# Results for silicon-doped crystals: maximum gap near the Fermi level, distance to the site's neighbours and change in volume per atom

The table below lists the maximum gap near the Fermi level, distance to the site's neighbours and change in volume per atom of 9 silicon-doped crystals, all of which were calculated with PBEsol in the unnamed plane-wave code.

| crystal | crystal structure | defect | max. gap near the Fermi level (eV) | mean distance to neighbours (Å) | change in volume (%) |
|---|---|---|---|---|---|
| MgSe | wurtzite | Si-doped, cell of 72 atoms | 0.92 | 2.664 | 0.4 |
| ZnCu2GeS4 | Pmn2_1 | Si-doped, cell of 32 atoms | 0.67 | 2.160 | −0.8 |
| BaLaAlS4 | P2_1/m | Si-doped, cell of 28 atoms | 1.52 | 2.124 | −1.2 |
| MgTe | wurtzite | Si-doped, cell of 36 atoms | 1.41 | 2.697 | −0.6 |
| Li2PNO2 | Cmc2_1 | Si-doped, cell of 36 atoms | 5.46 | 1.678 | 1.5 |
| CsAgC2 | P4_2/mmc | Si-doped, cell of 32 atoms | 1.58 | 1.662 | 1.4 |
| ZrHfGe2O8 | I-4 | Si-doped, cell of 24 atoms | 4.09 | 1.673 | −1.4 |
| Al3InN4 | P3m1 | Si-doped, cell of 32 atoms | 1.17 | 1.802 | −0.5 |
| AlGa2InO6 | R3 | Si-doped, cell of 40 atoms | 2.49 | 1.857 | 0.1 |

As the maximum gap near the Fermi level becomes larger, the distance to the site's neighbours generally becomes smaller, though a few crystals may depart from this pattern. Against this trend, Si-doped BaLaAlS4 combines a larger maximum gap near the Fermi level than Si-doped Al3InN4 (1.52 eV versus 1.17 eV) with a distance to the site's neighbours that is larger (2.124 Å versus 1.802 Å). The mean distance to the site's neighbours of the 3 crystals that contain oxygen is 1.736 Å. The crystals that remain have a mean distance to the site's neighbours of 2.185 Å.